The table below lists the calculated mean nearest-neighbour distance, density, elastic constant C12 and formation energy of 9 crystals that contain selenium, obtained with MACE-MPA-0 in MACE.

\begin{tabular}{lrrrrr}
\hline
crystal & structure & mean nearest-neighbour distance (Å) & density (g/cm³) & C12 (GPa) & formation energy (eV/atom) \\
\hline
TiPbSeO2 & P4/mmm & 2.29 & 7.28 & 114 & -1.68 \\
Zr2HfSe6 & I4/mmm & 2.84 & 6.50 & 94 & -1.03 \\
BeSnSe2 & R-3m & 2.63 & 5.81 & 64 & -0.27 \\
MgGeSe3 & R-3 & 2.61 & 4.76 & 52 & -0.47 \\
Zr2TiSe6 & P-3m1 & 2.69 & 6.03 & 51 & -1.00 \\
Sc2SeO2 & I4/mmm & 2.29 & 4.48 & 47 & -2.98 \\
Mg4Ta2Se9 & P-3c1 & 2.60 & 5.46 & 39 & -0.89 \\
ZnPbSeS & R3m & 2.54 & 5.44 & 27 & -0.53 \\
CaHgSnSe3 & P-6 & 2.76 & 4.77 & 25 & -0.61 \\
\hline
\end{tabular}

At the top of the range stands TiPbSeO2, with an elastic constant C12 of 114 GPa. At the bottom stands CaHgSnSe3, with 25 GPa. Density and elastic constant C12 tend to move together here, a higher density mostly coming with a higher elastic constant C12. Against the tendency, Mg4Ta2Se9 combines a higher density than MgGeSe3 (5.46 g/cm³ against 4.76 g/cm³) with an elastic constant C12 that is lower (39 GPa against 52 GPa). Whether every one of these crystals can actually be made is not shown by such calculations. Some exist only on paper.